# Computed density and longitudinal speed of sound of crystals of space group R3

The density and longitudinal speed of sound of 9 crystals of space group R3, calculated at the SevenNet-l3i5 level with SevenNet, are listed in the table.

| crystal | density (g/cm³) | longitudinal speed of sound (km/s) |
|---|---|---|
| YAlO3 | 4.4 | 7.1 |
| Sc2GaInO6 | 5.2 | 7.1 |
| YTi3O6 | 4.7 | 7.0 |
| CrFeCo6Si8 | 6.4 | 6.7 |
| CoNi3O6 | 5.9 | 6.5 |
| LuGa3O6 | 7.3 | 5.9 |
| ScTiRuBiO6 | 6.6 | 5.2 |
| Ti2Al9NiPt3 | 6.6 | 4.7 |
| TaNbAg2O6 | 7.7 | 4.5 |

As a general tendency, crystals whose longitudinal speed of sound is higher have a lower density. One counterexample is found in LuGa3O6, whose longitudinal speed of sound is higher than that of Ti2Al9NiPt3 (5.9 km/s against 4.7 km/s) while its density is higher (7.3 g/cm³ against 6.6 g/cm³).